# Project table of crystals of three elements with mean nearest-neighbour distance and formation energy

For this entry we calculated the mean nearest-neighbour distance and formation energy of 11 crystals of three elements, using PBEsol as implemented in SIESTA.

```
crystal	structure	mean nearest-neighbour distance (Å)	formation energy (eV/atom)
Si3Pb3N8	Pm	1.874	-0.06
AlGaO3	R3m	1.892	-2.47
AlGa2N3	P6_3mc	1.925	-1.07
HfSiC2	Pmc2_1	1.953	-0.17
VHI	P6_3/mmc	2.077	0.05
GePb4C3	Cm	2.110	0.82
In3Ag5O4	Pm	2.130	-0.38
Hf3CuN4	Pm-3m	2.228	-1.65
GaAgSe2	I-42d	2.491	-0.39
Li2ZnGe	F-43m	2.630	-0.36
YInAu2	Heusler	2.978	-0.76
```

In this table, the formation energy and the mean nearest-neighbour distance show no clear relation to each other.